Consider the 8 indium-doped crystals that contain phosphorus in the table below, whose substitution energy and gap between filled and empty levels have been obtained from PBE calculations run in VASP.

| crystal | crystal structure | defect | substitution energy (eV) | gap between filled and empty levels (eV) |
|---|---|---|---|---|
| Ga2BP3 | Pm | In-doped, cell of 24 atoms | 1.17 | 0.64 |
| AlGa3AsP3 | Amm2 | In-doped, cell of 32 atoms | 0.93 | 1.02 |
| GaAlP2 | P-4m2 | In-doped, cell of 32 atoms | 0.93 | 1.59 |
| Al4AsP3 | R3m | In-doped, cell of 32 atoms | 0.87 | 1.40 |
| Mg2CdAsP | P3m1 | In-doped, cell of 30 atoms | 0.55 | 0.00 |
| AlGa3P4 | Amm2 | In-doped, cell of 32 atoms | 0.54 | 1.46 |
| Zn2HgSn3P6 | P-4m2 | In-doped, cell of 24 atoms | 0.35 | 0.00 |
| Al3GaAs3P | R3m | In-doped, cell of 32 atoms | 0.28 | 1.19 |

- The gap between filled and empty levels does not follow the substitution energy in any obvious way here.
- Among the crystals, 5 contain aluminium. Their mean gap between filled and empty levels is 1.33 eV, against 0.21 eV for the others.
- Although the substitution energy of In-doped Mg2CdAsP (0.55 eV) is close to that of In-doped AlGa3P4 (0.54 eV), the two crystals differ clearly in gap between filled and empty levels, with 0.00 eV and 1.46 eV.

The defect energies are for neutral defects, with atoms exchanged with the pure elements.